Calculated density and elastic constant C13 of crystals of space group I4/m

The following table gives density and elastic constant C13 for each of 9 crystals of space group I4/m, as calculated at the PET-MAD-S 1.6 level in UPET.

| crystal | density (g/cm³) | C13 (GPa) |
|---|---|---|
| Sc5PN4 | 4.06 | 62.50 |
| Sc4AlN5 | 4.29 | 104.06 |
| YSc4N5 | 4.69 | 78.76 |
| Sc4GaN5 | 4.83 | 106.05 |
| Sc4InN5 | 5.23 | 103.76 |
| Sc5GeTe4 | 5.44 | 24.60 |
| V4N5 | 5.60 | 175.16 |
| Ba2CaWSe6 | 5.66 | 37.68 |
| TaNb4N5 | 9.52 | 116.81 |

The highest density in the table belongs to TaNb4N5, at 9.52 g/cm³, and the lowest to Sc5PN4, at 4.06 g/cm³. No clear connection between the elastic constant C13 and the density can be seen in these data. For Sc4AlN5 4.29 g/cm³, Sc4GaN5 4.83 g/cm³, Sc4InN5 5.23 g/cm³, where a single element is exchanged for heavier members of its group, each step raises the density. The 6 crystals that contain scandium have a mean density of 4.76 g/cm³, the others one of 6.93 g/cm³.